Using the unnamed code with PBE, the electronic permittivity, mean nearest-neighbour distance, minimum optical phonon frequency and bulk modulus were calculated for 7 crystals of three elements. The table below shows what came out.

| crystal | structure | electronic relative permittivity | mean nearest-neighbour distance (Å) | min. optical phonon at Γ (cm⁻¹) | bulk modulus (GPa) |
|---|---|---|---|---|---|
| K3SI | R3 | 2.9 | 3.1795 | 27.42 | 10.22 |
| HfPtSi | half-Heusler | 15.6 | 2.6444 | 177.01 | 160.67 |
| Al5AsP4 | R3m | 8.4 | 2.3917 | 63.00 | 79.36 |
| MgZn4S5 | R3m | 5.5 | 2.3651 | 43.87 | 65.82 |
| Sc2AlN3 | Immm | 9.1 | 2.1402 | 63.70 | 207.76 |
| SnSiO4 | Cmmm | 4.2 | 1.8534 | 142.08 | 222.12 |
| ZrSiO4 | F-43m | 2.3 | 1.6882 | 49.05 | 102.71 |

Of all the crystals in the table, SnSiO4 has the highest bulk modulus, at 222.12 GPa, and K3SI has the lowest bulk modulus, at 10.22 GPa. Comparing any two crystals in the table, the one with the higher minimum optical phonon frequency will usually have the higher bulk modulus too. This is a general pattern rather than a rule without exceptions. We can see an exception when we compare HfPtSi with Sc2AlN3. HfPtSi has the higher minimum optical phonon frequency (177.01 cm⁻¹ against 63.70 cm⁻¹), and yet its bulk modulus of 160.67 GPa is lower than the 207.76 GPa of Sc2AlN3. For Al5AsP4 the minimum optical phonon frequency is 63.00 cm⁻¹, and for Sc2AlN3 it is 63.70 cm⁻¹, which is very close. The bulk modulus of the two is not close at all: 79.36 GPa compared with 207.76 GPa.